Calculations with PBEsol in Quantum ESPRESSO were carried out for 10 yttrium-doped crystals that contain oxygen, and the resulting maximum gap near the Fermi level, distance to the site's neighbours, substitution energy and change in volume per atom are tabulated below.

| crystal | crystal structure | defect | max. gap near the Fermi level (eV) | mean distance to neighbours (Å) | substitution energy (eV) | change in volume (%) |
|---|---|---|---|---|---|---|
| ZnO | zinc blende | Y-doped, cell of 32 atoms | 0.7 | 2.131 | -3.6 | 3.39 |
| MgZn2O3 | P3m1 | Y-doped, cell of 36 atoms | 0.9 | 2.149 | -0.6 | 3.04 |
| HfSnO4 | Cmmm | Y-doped, −0.8% biaxial strain in the (010) plane, cell of 24 atoms | 2.7 | 2.187 | 3.2 | 1.53 |
| SnO2 | P4_2/mnm | Y-doped, cell of 24 atoms | 1.3 | 2.205 | -2.4 | 3.40 |
| ZrHf3O8 | Pmm2 | Y-doped, cell of 24 atoms | 4.5 | 2.243 | 2.6 | 2.39 |
| Zr3HfO8 | P-4m2 | Y-doped, cell of 48 atoms | 4.2 | 2.245 | 2.3 | 0.93 |
| ZrO2 | P4_2/nmc | Y-doped, cell of 24 atoms | 4.1 | 2.265 | 2.2 | 1.99 |
| ZrHfO4 | P-4m2 | Y-doped, cell of 24 atoms | 4.4 | 2.265 | 2.2 | 1.91 |
| SrCrO4 | P2_1/c | Y-doped, cell of 24 atoms | 2.5 | 2.478 | -0.7 | -4.08 |
| Sr2ZrHfO6 | I4/m | Y-doped, cell of 30 atoms | 4.1 | 2.600 | 1.5 | -1.02 |

A tendency can be seen in the table: where the distance to the site's neighbours is larger, the change in volume per atom is usually smaller. The trend does not hold for Y-doped SnO2 and Y-doped MgZn2O3: although Y-doped SnO2 has the larger distance to the site's neighbours of the two (2.205 Å against 2.149 Å), its change in volume per atom of 3.40 % is larger than the 3.04 % of Y-doped MgZn2O3. Likewise, the tendency is not followed by Y-doped ZrHf3O8 and Y-doped HfSnO4. For Y-doped ZrHf3O8, a distance to the site's neighbours of 2.243 Å is found, against 2.187 Å for Y-doped HfSnO4, while the change in volume per atom of Y-doped ZrHf3O8 (2.39 %) is larger than that of Y-doped HfSnO4 (1.53 %). At one end of the range lies Y-doped Sr2ZrHfO6, whose distance to the site's neighbours of 2.600 Å is the largest in the table. At the other end lies Y-doped ZnO, with 2.131 Å. The defects are neutral, and their energies are given for atoms exchanged with the pure elements.